This report covers 9 scandium vacancies in crystals that contain nitrogen. Their maximum shift of a host atom, defect formation energy and outward shift of the neighbours were obtained from PET-OMat-S+D3(BJ) calculations carried out with UPET 0.3.1.

| crystal | crystal structure | defect | max. shift of a host atom (Å) | defect formation energy (eV) | mean outward shift of neighbours (Å) |
|---|---|---|---|---|---|
| Y2Sc3N5 | I4/mmm | Sc vacancy (site 2 of 2), cell of 49 atoms | 0.285 | 8.97 | 0.2 |
| YSc2InN4 | Pmmm | Sc vacancy, cell of 31 atoms | 0.200 | 8.75 | 0.2 |
| YSc4N5 | C2/m | Sc vacancy (site 2 of 2), cell of 29 atoms | 0.212 | 9.50 | 0.2 |
| Y2Sc2AlN5 | R-3m | Sc vacancy, cell of 29 atoms | 0.165 | 9.93 | 0.2 |
| YSc2In2N5 | R-3m | Sc vacancy, cell of 29 atoms | 0.173 | 9.29 | 0.2 |
| Sc4In3N7 | R-3m | Sc vacancy (site 1 of 2), cell of 41 atoms | 0.167 | 9.16 | 0.1 |
| Sc3InN4 | Cmmm | Sc vacancy (site 2 of 2), cell of 31 atoms | 0.143 | 9.42 | 0.1 |
| Sc7InN8 | C2/m | Sc vacancy (site 4 of 4), cell of 31 atoms | 0.122 | 9.84 | 0.1 |
| YScAlN3 | P3m1 | Sc vacancy, cell of 23 atoms | 0.137 | 9.65 | 0.1 |

If you compare two crystals from the table, the one with the larger outward shift of the neighbours usually also has the larger maximum shift of a host atom. The tendency does not hold for the Sc vacancy in Y2Sc2AlN5 and the Sc vacancy in Sc4In3N7. The outward shift of the neighbours of the Sc vacancy in Y2Sc2AlN5 is larger, 0.2 Å compared with 0.1 Å, but its maximum shift of a host atom, 0.165 Å, is smaller than that of the Sc vacancy in Sc4In3N7, 0.167 Å. Of the crystals in the table, 6 contain yttrium. Their mean maximum shift of a host atom is 0.195 Å, while the others have a mean of 0.144 Å. The largest maximum shift of a host atom belongs to the Sc vacancy in Y2Sc3N5 (0.285 Å), the smallest maximum shift of a host atom to the Sc vacancy in Sc7InN8 (0.122 Å). Each defect is neutral, and its energy is counted for atoms exchanged with the pure elements.